**Crystals of space group P6/mmm: densities**

Calculations with r2SCAN, run in the unnamed plane-wave code, supply the densities of the 8 crystals of space group P6/mmm in the table. We derive the mean atomic mass from the formula rather than from the calculations.

| crystal | density (g/cm³) | mean atomic mass (u) |
|---|---|---|
| CoSn | 8.9 | 88.82 |
| Tl | 11.2 | 204.38 |
| Fe | 7.6 | 55.84 |
| Ca | 1.5 | 40.08 |
| As2Se | 6.2 | 76.27 |
| Sb | 7.1 | 121.76 |
| LaCd3Co2 | 8.4 | 99.00 |
| Lu | 10.1 | 174.97 |

The mean atomic mass and the density mostly rise together in this table. Compare Sb with CoSn: the mean atomic mass of Sb, 121.76 u, exceeds that of CoSn, 88.82 u, yet the density of Sb, 7.1 g/cm³, is lower than the 8.9 g/cm³ of CoSn.

Although its atoms are heavier, Sb is less dense than CoSn. The reason is the volume per atom, which is 28.68 Å³ for Sb and 16.60 Å³ for CoSn. Tl has the highest density in the table, 11.2 g/cm³, and Ca the lowest, 1.5 g/cm³.